Results: transverse speed of sound, mean nearest-neighbour distance, longitudinal speed of sound and Poisson's ratio of crystals of space group C2/m that contain oxygen

For 11 crystals of space group C2/m that contain oxygen, we calculated the transverse speed of sound, mean nearest-neighbour distance, longitudinal speed of sound and Poisson's ratio with MACE-MPA-0 in MACE 0.3.16, and the results are collected below.

```
crystal    transverse speed of sound (km/s)  mean nearest-neighbour distance (Å)  longitudinal speed of sound (km/s)  Poisson's ratio
Mg4ZnO5                                 4.9                                 2.13                               8.302             0.23
TiSiSn2O8                               4.4                                 1.89                               7.870             0.27
Mg4HfTiO8                               4.0                                 2.01                               7.314             0.29
Na3Y2ScO6                               3.7                                 2.27                               6.408             0.24
YAl2Cu3O6                               3.5                                 1.91                               6.628             0.31
Zr3Hf2O10                               3.4                                 2.21                               6.765             0.33
La2AlFeO6                               3.3                                 2.03                               6.303             0.31
YSc2Cu3O6                               2.9                                 1.93                               6.184             0.36
NbO2                                    2.9                                 1.95                               6.642             0.39
Ca2TaBiO6                               2.8                                 2.11                               5.560             0.33
Y2ScAu3O6                               2.1                                 2.10                               4.574             0.36
```

The Poisson's ratio is highest for NbO2 and lowest for Mg4ZnO5, at 0.39 and 0.23 respectively. A higher transverse speed of sound tends to go with a lower Poisson's ratio, although not in every case. One exception is YSc2Cu3O6 against Ca2TaBiO6: YSc2Cu3O6 has the higher transverse speed of sound (2.9 km/s against 2.8 km/s), yet its Poisson's ratio is higher, at 0.36 compared with 0.33.